### Single layers compared by maximum atomic spin moment, band gap and mean nearest-neighbour distance

The table below lists the maximum atomic spin moment, band gap and mean nearest-neighbour distance of 8 single layers. I calculated all values with MS2 in GPAW 26.7.0.

```
crystal     max. spin moment of an atom (μB)  band gap (eV)  mean nearest-neighbour distance (Å)
VSe2                                    1.00          0.516                                2.490
Cr2I3Br3                                2.77          2.081                                2.597
Cr2I2Br3Cl                              2.76          2.273                                2.509
Cr2Br3Cl3                               2.73          2.797                                2.414
FeCl2                                   3.50          0.000                                2.464
Cr2IBr3Cl2                              2.74          2.465                                2.459
FeBr2                                   3.46          0.000                                2.612
FeI2                                    3.38          0.000                                2.812
```

If I sort the table by mean nearest-neighbour distance, FeI2 comes out on top at 2.812 Å and Cr2Br3Cl3 at the bottom at 2.414 Å. Crystals with a larger band gap mostly turn out to have a smaller mean nearest-neighbour distance. The tendency does not hold for Cr2I3Br3 compared with FeCl2. Although the band gap of Cr2I3Br3 is larger (2.081 eV against 0.000 eV), its mean nearest-neighbour distance, 2.597 Å, is larger than the 2.464 Å of FeCl2.